**Results for crystals of space group Pm that contain nitrogen: band gap, lattice parameter c and density**

This table contains band gap, lattice parameter c and density of 9 crystals of space group Pm that contain nitrogen, computed at the LAK level with VASP.

| crystal | band gap (eV) | c (Å) | density (g/cm³) |
|---|---|---|---|
| Al2GaInN4 | 2.39 | 5.69 | 5.0 |
| Zn6WTeN8 | 1.82 | 5.74 | 6.6 |
| NbVCN | 0.00 | 5.86 | 6.8 |
| ScZnAlSnN4 | 1.43 | 5.87 | 4.9 |
| AlIn3N4 | 0.95 | 6.03 | 6.1 |
| TaNbCN | 0.00 | 6.06 | 10.9 |
| GaInAsN | 0.00 | 6.64 | 5.7 |
| Ti4Nb2C3N3 | 0.00 | 7.64 | 5.9 |
| Ti4NbRuC3N3 | 0.00 | 7.66 | 6.1 |

In general, the lattice parameter c is smaller where the band gap is larger. An exception is seen for AlIn3N4 and NbVCN: AlIn3N4 has the larger band gap of the two (0.95 eV against 0.00 eV), yet its lattice parameter c is larger (6.03 Å against 5.86 Å). The mean lattice parameter c is 6.80 Å for the 4 crystals that contain niobium and 5.99 Å for all others.